**Calculated mean nearest-neighbour distance and density for crystals of space group Cmce**

Calculations with r2SCAN+D3(BJ) in VASP gave the mean nearest-neighbour distance and density listed here. The table holds 9 crystals of space group Cmce. The mean atomic mass is not a calculated result. It follows from the formula.

```
crystal  mean nearest-neighbour distance (Å)  density (g/cm³)  mean atomic mass (u)
I                                      2.773              5.1                126.90
As                                     2.472              5.3                 74.92
BaS2                                   2.461              3.7                 67.15
Br                                     2.354              4.3                 79.90
SnO                                    2.141              6.3                 67.35
Cl                                     2.000              2.3                 35.45
Te2C                                   1.908              4.3                 89.07
Se2C                                   1.696              3.3                 56.65
CO2                                    1.167              1.8                 14.67
```

- SnO has the highest density, at 6.3 g/cm³. CO2 has the lowest, at 1.8 g/cm³.
- As a rule, a higher mean atomic mass comes with a higher density. The rule is not strict.
- Te2C and SnO are one exception. The mean atomic mass of Te2C is higher (89.07 u against 67.35 u). But its density is lower (4.3 g/cm³ against 6.3 g/cm³).
- Density is mean atomic mass divided by volume per atom. Te2C has the heavier atoms, but also the larger volume per atom: 34.1 Å³ against 17.7 Å³ for SnO. The volume wins, and Te2C is less dense.
- BaS2 and SnO have nearly the same mean atomic mass: 67.15 u and 67.35 u. Their density differs clearly: 3.7 g/cm³ against 6.3 g/cm³.
- Consider the 3 crystals that contain carbon. On average their density is 3.1 g/cm³. The remaining crystals average 4.5 g/cm³.